Here we compare band gap, electron affinity and ionisation energy for 12 films that contain indium. The values come from calculations with PBE+D3(BJ), run in CP2K 2026.2. Before these calculations, the crystal structures had been relaxed with another method, PBE.

```
crystal             crystal structure   film  band gap (eV)  electron affinity (eV)  ionisation energy (eV)
InAs(11-20)                  wurtzite  4.4 Å           1.83                   3.369                     5.2
In2AsP(11-20)                     R3m  4.3 Å           1.70                   3.574                     5.3
Al3In2As3P2(11-20)                R3m  8.2 Å           1.31                   4.075                     5.4
GaIn2SbAs2(11-20)                P3m1  4.4 Å           1.29                   3.706                     5.0
InP(110)                  zinc blende  8.4 Å           1.22                   4.045                     5.3
GaIn2AsP2(010)                   Imm2  4.2 Å           1.17                   3.888                     5.1
AlIn2As3(11-20)                  P3m1  8.5 Å           1.12                   3.847                     5.0
GaInSbAs(11-20)                   R3m  8.8 Å           0.74                   3.909                     4.7
Al2In3Sb3As2(100)                Imm2  8.9 Å           0.74                   3.991                     4.7
GaIn4P5(11-20)                    R3m  6.2 Å           0.73                   4.656                     5.4
In2BSb2P(11-20)                  P3m1  8.4 Å           0.35                   4.181                     4.5
GaInAsN(11-20)                    R3m  5.6 Å           0.17                   4.524                     4.7
```

In most cases, the band gap is smaller when the electron affinity is larger. This is a tendency, not a law. One exception is Al3In2As3P2(11-20) compared with AlIn2As3(11-20). The electron affinity of Al3In2As3P2(11-20) is larger (4.075 eV against 3.847 eV). Its band gap, 1.31 eV, is still larger than the 1.12 eV of AlIn2As3(11-20). InAs(11-20) has the largest band gap in the table, at 1.83 eV. GaInAsN(11-20) has the smallest band gap, at 0.17 eV.